Each row of the table is one of 6 point defects in crystals that contain oxygen, with its maximum gap near the Fermi level and maximum atomic spin moment as obtained from PBE calculations in CP2K. The calculations start from structures that were relaxed earlier with r2SCAN.

```
crystal    crystal structure                                   defect  max. gap near the Fermi level (eV)  max. spin moment of an atom (μB)
FeBO3                   R-3c         O interstitial, cell of 41 atoms                                 0.9                              4.09
Na2MoO4               spinel                F-doped, cell of 28 atoms                                 3.2                              0.83
Y2O3                    R-3c         H interstitial, cell of 31 atoms                                 2.3                              0.61
ZrHfGe2O8                I-4         F interstitial, cell of 25 atoms                                 3.4                              0.30
Na3VO4                 I-42m               Zr-doped, cell of 32 atoms                                 3.8                              0.23
LuYTa2O8                  C2  far pair of N dopants, cell of 24 atoms                                 3.4                              0.00
```

- In this table, a larger maximum gap near the Fermi level mostly goes along with a smaller maximum atomic spin moment.
- The H interstitial in Y2O3 and F-doped Na2MoO4 are one counterexample. The maximum gap near the Fermi level of F-doped Na2MoO4 (3.2 eV) is larger than that of the H interstitial in Y2O3 (2.3 eV), but the maximum atomic spin moment of F-doped Na2MoO4 (0.83 μB) is larger than that of the H interstitial in Y2O3 (0.61 μB).
- The largest maximum gap near the Fermi level in the table belongs to Zr-doped Na3VO4 (3.8 eV), and the smallest to the O interstitial in FeBO3 (0.9 eV).